In the following table, 11 antimony-doped crystals are compared by their distance to the site's neighbours, density of states near the Fermi level and substitution energy. These values come from calculations with r2SCAN in VASP.

\begin{tabular}{lrrrrr}
\hline
crystal & crystal structure & defect & mean distance to neighbours (Å) & DOS within 0.4 eV of the Fermi level (states/eV per atom) & substitution energy (eV) \\
\hline
Si5C & P-6m2 & Sb-doped, cell of 36 atoms & 2.511 & 0.15 & 1.555 \\
Li2CdPd & Heusler & Sb-doped, cell of 32 atoms & 2.766 & 0.26 & -0.243 \\
W2MoN3 & P-6m2 & Sb-doped, cell of 24 atoms & 2.599 & 0.29 & -0.098 \\
Ir2P & antifluorite & Sb-doped, cell of 24 atoms & 2.556 & 0.32 & 2.369 \\
Rh2As & antifluorite & Sb-doped, cell of 24 atoms & 2.565 & 0.38 & 0.624 \\
Si7Ge & R-3m & Sb-doped, cell of 32 atoms & 2.687 & 0.42 & 0.297 \\
Co2NiS4 & spinel & Sb-doped, cell of 28 atoms & 2.456 & 0.43 & 2.188 \\
ZrNiP2 & P4/nmm & Sb-doped, cell of 32 atoms & 2.760 & 0.47 & 1.574 \\
PdSe2 & Pa-3 & Sb-doped, cell of 24 atoms & 2.632 & 0.53 & -0.350 \\
Nb3Pb & Pm-3n & Sb-doped, cell of 32 atoms & 2.947 & 1.05 & -1.542 \\
Nb3Sn & Pm-3n & Sb-doped, cell of 32 atoms & 2.951 & 1.07 & -0.538 \\
\hline
\end{tabular}

Among these crystals, the distance to the site's neighbours is largest for Sb-doped Nb3Sn (2.951 Å) and smallest for Sb-doped Co2NiS4 (2.456 Å). Crystals with a higher substitution energy mostly have a smaller distance to the site's neighbours, although this is a tendency and not a strict rule. Sb-doped ZrNiP2 departs from this tendency: its substitution energy is higher than that of Sb-doped W2MoN3 (1.574 eV against −0.098 eV), yet its distance to the site's neighbours is larger (2.760 Å against 2.599 Å).

All defects considered here are neutral. Their energies refer to atoms exchanged with the pure elements.